What the table holds is the distance to the site's neighbours and change in volume per atom of 9 point defects in crystals that contain germanium, and every value comes from a GFN1-xTB calculation run in tblite 0.8.0.

```
crystal    crystal structure                                              defect  mean distance to neighbours (Å)  change in volume (%)
SiGe5                   Imm2                                               20% B                           2.2221                −3.020
Si4Ge3Sn3               Imm2                                            12.5% Ga                           2.6037                −2.758
Si2Ge3Sn                P3m1                           P-doped, cell of 24 atoms                           2.5363                −1.185
Ge3Sn                    R3m                           P-doped, cell of 28 atoms                           2.5486                −0.466
Si3Ge7                   R3m                           P-doped, cell of 40 atoms                           2.5062                −0.412
Si4Ge3Sn                  Cm                          Sb-doped, cell of 32 atoms                           2.6378                −0.200
Si3GeSn4                Pmm2                                            8.33% As                           2.5702                 0.212
Ge                  P6_3/mmc  2.08% Al, +2.4% biaxial strain in the (0001) plane                           2.5205                 0.374
Si4Ge3C                P-43m                                            12.5% Al                           2.1920                 1.350
```

Nothing in the table has a change in volume per atom above that of Si4Ge3C with 12.5% Al, 1.350 %, or below that of SiGe5 with 20% B, −3.020 %. Here the distance to the site's neighbours doesn't say much about the change in volume per atom, and the two don't line up in any clear way.